# Results for crystals of space group P6/mmm that contain carbon: density and volume per atom

Below are the calculated density and volume per atom of 16 crystals of space group P6/mmm that contain carbon. The calculations used PBE as implemented in the unnamed plane-wave code. The mean atomic mass depends only on the formula of a crystal and is therefore not part of the calculated results.

\begin{tabular}{lrrr}
\hline
crystal & mean atomic mass (u) & density (g/cm³) & volume per atom (Å³) \\
\hline
Ir3C2 & 120.1 & 13.5 & 14.8 \\
Hf2C & 123.0 & 10.4 & 19.6 \\
Ti2NbC3 & 37.4 & 5.8 & 10.8 \\
Zr5C2 & 68.6 & 5.7 & 20.0 \\
Cs2RhC & 95.2 & 5.1 & 31.2 \\
HfC5 & 39.8 & 4.9 & 13.5 \\
GaPdC2N2 & 38.0 & 4.6 & 13.6 \\
Nb2B3C & 38.4 & 3.9 & 16.3 \\
ZrC3 & 31.8 & 3.4 & 15.4 \\
Ti4C3 & 32.5 & 3.3 & 16.2 \\
SrC8 & 20.4 & 2.9 & 11.7 \\
Ti5C & 41.9 & 2.8 & 24.5 \\
Sr2TiC2 & 49.4 & 2.5 & 32.4 \\
Si2C3 & 18.4 & 2.5 & 12.2 \\
NaC3 & 14.8 & 2.4 & 10.3 \\
TiAl2C2 & 25.2 & 2.2 & 18.6 \\
\hline
\end{tabular}

- The highest density in the table belongs to Ir3C2 (13.5 g/cm³), the lowest to TiAl2C2 (2.2 g/cm³).
- There is a general tendency for a higher density to go with a higher mean atomic mass.
- A departure from this pattern is seen for Ti2NbC3 and Sr2TiC2. Their densities are 5.8 g/cm³ and 2.5 g/cm³, so Ti2NbC3 has the higher density, but the mean atomic masses are 37.4 u and 49.4 u, so the mean atomic mass of Ti2NbC3 is lower.
- Each atom in Sr2TiC2 occupies more volume than in Ti2NbC3, 32.4 Å³ against 10.8 Å³. Since density is the mean atomic mass divided by this volume, the larger volume makes Sr2TiC2 the less dense of the two despite its heavier atoms.
- The same kind of deviation appears for GaPdC2N2 and Ti5C. With 4.6 g/cm³, GaPdC2N2 has the higher density of the two (against 2.8 g/cm³ for Ti5C), and yet its mean atomic mass of 38.0 u is lower than the value of 41.9 u for Ti5C.
- It may seem surprising that Ti5C is less dense than GaPdC2N2 while having heavier atoms. The explanation is the volume per atom: 24.5 Å³ for Ti5C against 13.6 Å³ for GaPdC2N2, which more than makes up for the extra mass.